## Calculated band gap, effective hole mass and effective electron mass across crystals that contain oxygen

The values of band gap, effective hole mass and effective electron mass in the table come from RPBE calculations in GPAW 26.7.0 on 7 crystals that contain oxygen. The structures come from a prior relaxation with PBE. The column for mean atomic mass follows directly from each formula and involves no calculation of the crystal.

```
crystal,structure,band gap (eV),mean atomic mass (u),hole mass (mₑ),electron mass (mₑ)
GeSnO3,Amm2,1.089,48,1.82,0.4
NbNO,I4_1md,1.158,41,0.50,0.4
Li2TaNbO6,P4/m,2.068,38,1.81,0.5
LiNbO3,R-3c,2.505,30,1.94,0.6
Al3InO6,Cm,2.642,29,5.63,0.3
Ti3CO8,P3m1,2.730,24,1.81,1.3
Mg2TiSiO6,R3,3.448,22,1.69,2.2
```

The table places Mg2TiSiO6 at the top in band gap, with 3.448 eV, and GeSnO3 at the bottom, with 1.089 eV. Reversing the order by mean atomic mass reproduces the order by band gap exactly.